## Point defects in crystals that contain selenium: calculated maximum gap near the Fermi level and distance to the site's neighbours

The table lists the maximum gap near the Fermi level and distance to the site's neighbours of 7 point defects in crystals that contain selenium, calculated at the PBEsol level with the unnamed code.

\begin{tabular}{lrrrr}
\hline
crystal & crystal structure & defect & max. gap near the Fermi level (eV) & mean distance to neighbours (Å) \\
\hline
Bi2Sb4Te7Se2 & Cm & 7.14\% I & 0.3 & 3.210 \\
Cd10Se9S & Cm & I-doped, cell of 40 atoms & 0.4 & 2.972 \\
Pb2SeS & R-3m & In-doped, cell of 28 atoms & 0.5 & 2.872 \\
Zr3HfSe8 & – & Cl-doped, sheet, cell of 36 atoms & 0.8 & 2.804 \\
MoSeS & – & N-doped, sheet, cell of 36 atoms & 0.9 & 1.995 \\
WMoSe2S2 & – & 12.5\% Cl, sheet & 1.1 & 2.494 \\
CaSeO4 & I4\_1/a & F-doped, cell of 24 atoms & 2.5 & 2.205 \\
\hline
\end{tabular}

The maximum gap near the Fermi level ranges from 0.3 eV for Bi2Sb4Te7Se2 with 7.14% I to 2.5 eV for F-doped CaSeO4. In general, the distance to the site's neighbours is smaller where the maximum gap near the Fermi level is larger, although the relation is not strict. A counterexample is given by WMoSe2S2 with 12.5% Cl and N-doped MoSeS. With a maximum gap near the Fermi level of 1.1 eV, WMoSe2S2 with 12.5% Cl exceeds N-doped MoSeS (0.9 eV) in this respect, but its distance to the site's neighbours, 2.494 Å, is larger than the 1.995 Å found for N-doped MoSeS.